**Calculated formation energy, density, volume per atom and band gap for crystals that contain phosphorus**

Here I have collected formation energy, density, volume per atom and band gap for 9 crystals that contain phosphorus. All values were calculated with r2SCAN, using VASP.

```
crystal,structure,formation energy (eV/atom),density (g/cm³),volume per atom (Å³),band gap (eV)
Al2BP3,Imm2,-0.4889,2.5,17.29,1.20
AlP,P6_3/mmc,-0.4266,2.5,19.55,0.00
In2PN,R3m,-0.0517,5.6,20.40,0.00
Ga2InP3,Cm,-0.4466,4.4,21.91,1.53
Al7As5P2,R3m,-0.6589,3.3,22.16,1.73
In2PTe,R-3m,-0.2650,6.5,24.91,0.00
Mg4PbSb2P2,P4/mmm,-0.3070,4.2,26.81,0.00
In6Sb2As2PN,Cm,-0.1671,5.7,27.40,0.00
Y2MgP2Br2,R3m,-1.5343,3.5,28.70,1.60
```

On the whole, the formation energy rises with the density: where the density is higher, the formation energy is mostly higher too. Y2MgP2Br2 and AlP go against this tendency. Y2MgP2Br2 has the higher density (3.5 g/cm³ against 2.5 g/cm³), yet its formation energy is lower (-1.5343 eV/atom against -0.4266 eV/atom).